Table of crystals that contain tin with their band gaps

Calculations with LDA, run in GPAW, provide the band gaps of the 6 crystals that contain tin in the table below. We use crystal structures that HSE06+D3 relaxed beforehand. We take the mean atomic mass from the chemical formula. No calculation is needed for it.

\begin{tabular}{lrr}
\hline
crystal & mean atomic mass (u) & band gap (eV) \\
\hline
SnF4 (C2/c) & 39 & 2.4 \\
SnS2 (P6\_3mc) & 61 & 1.2 \\
SnS2 (R-3m) & 61 & 1.1 \\
ZrSn3Se8 (P-3m1) & 90 & 0.2 \\
Ga2SnI6 (R3) & 113 & 1.8 \\
SnI3 (R-3) & 125 & 1.6 \\
\hline
\end{tabular}

The smallest band gap belongs to ZrSn3Se8 (0.2 eV), the largest band gap to SnF4 (2.4 eV). Knowing the mean atomic mass of a crystal in this table tells us little about its band gap.

Band gaps calculated with LDA are usually smaller than measured ones.